Reading a table of maximum gap near the Fermi level and distance to the site's neighbours for point defects in crystals that contain sulfur

Here we look at 9 point defects in crystals that contain sulfur. For each one, the maximum gap near the Fermi level and distance to the site's neighbours were computed with r2SCAN, using the unnamed code, and the results are collected in the table.

| crystal | crystal structure | defect | max. gap near the Fermi level (eV) | mean distance to neighbours (Å) |
|---|---|---|---|---|
| Ag5PS4Cl2 | Amm2 | Si-doped, cell of 48 atoms | 1.8 | 2.134 |
| BeCd3S4 | P-43m | As-doped, cell of 32 atoms | 1.6 | 2.250 |
| Ga2SeS2 | I4_1md | Al-doped, cell of 30 atoms | 2.9 | 2.308 |
| ZnS | zinc blende | 3.7% Au | 2.1 | 2.452 |
| CdS | R3m | Au-doped, −0.75% biaxial strain in the (111) plane, cell of 32 atoms | 1.1 | 2.478 |
| Cd3Hg2SeS4 | R3m | 12.5% In | 0.3 | 2.515 |
| BaYCuS3 | Cmcm | Ag-doped, cell of 36 atoms | 1.5 | 2.526 |
| ScIn3S6 | R3 | Se-doped, cell of 30 atoms | 1.8 | 2.716 |
| NaLuS2 | R-3m | K-doped, cell of 28 atoms | 2.7 | 2.988 |

Start by finding the ends of the range. K-doped NaLuS2 has the largest distance to the site's neighbours in the table, 2.988 Å, and Si-doped Ag5PS4Cl2 has the smallest distance to the site's neighbours, 2.134 Å. For maximum gap near the Fermi level and distance to the site's neighbours, this table shows no clear relation.